For 9 crystals that contain indium I calculated the Poisson's ratio, elastic constant C13 and elastic constant C44 with PBEsol, using CP2K, and collected the results in the table below.

| crystal | Poisson's ratio | C13 (GPa) | C44 (GPa) |
|---|---|---|---|
| LiInSe2 (I4_1/amd) | 0.22 | 19.31 | 25.1 |
| InAlN2 (P4/mmm) | 0.23 | 141.55 | 171.8 |
| YInN2 (P4/mmm) | 0.24 | 98.58 | 105.1 |
| InBiN2 (P4/mmm) | 0.27 | 84.33 | 72.5 |
| AlIn2AsP2 (P3m1) | 0.29 | 37.50 | 28.1 |
| In3SbAs2 (P3m1) | 0.30 | 28.49 | 20.3 |
| InSb (wurtzite) | 0.30 | 23.16 | 15.3 |
| MgAlInO4 (R3m) | 0.32 | 109.36 | 71.5 |
| Al2GaInS6 (P-3m1) | 0.34 | 44.08 | 45.6 |

On the whole, elastic constant C44 and elastic constant C13 rise together here. Where the elastic constant C44 is higher, the elastic constant C13 is usually higher as well. Compare LiInSe2 with In3SbAs2. Although LiInSe2 has the higher elastic constant C44, 25.1 GPa against 20.3 GPa, its elastic constant C13 of 19.31 GPa is lower than that of In3SbAs2, 28.49 GPa. Keep in mind that calculations like these do not tell you whether all of these crystals can be made. Some of them exist only on paper.